For 6 crystals of space group P-6m2 that contain oxygen, the maximum zone-centre phonon frequency without LO shift, elastic constant C11, elastic constant C33 and elastic constant C13 were calculated with rigid-ion Morse, using LAMMPS 22 Jul 2025, and are listed in the table.

| crystal | max. phonon at Γ, no LO shift (cm⁻¹) | C11 (GPa) | C33 (GPa) | C13 (GPa) |
|---|---|---|---|---|
| BaCaO2 | 555.7 | 110 | 206.39 | 42.0 |
| SrCaO2 | 579.2 | 139 | 231.89 | 46.2 |
| CaZnO2 | 660.2 | 105 | 235.09 | 50.8 |
| Sc2CoSnO6 | 748.3 | 103 | 191.93 | 91.5 |
| Sc2ZnSnO6 | 751.9 | 109 | 223.50 | 94.8 |
| Sc2ZnGeO6 | 838.8 | 178 | 201.96 | 108.0 |

Here the order by maximum zone-centre phonon frequency without LO shift matches the order by elastic constant C13 in full.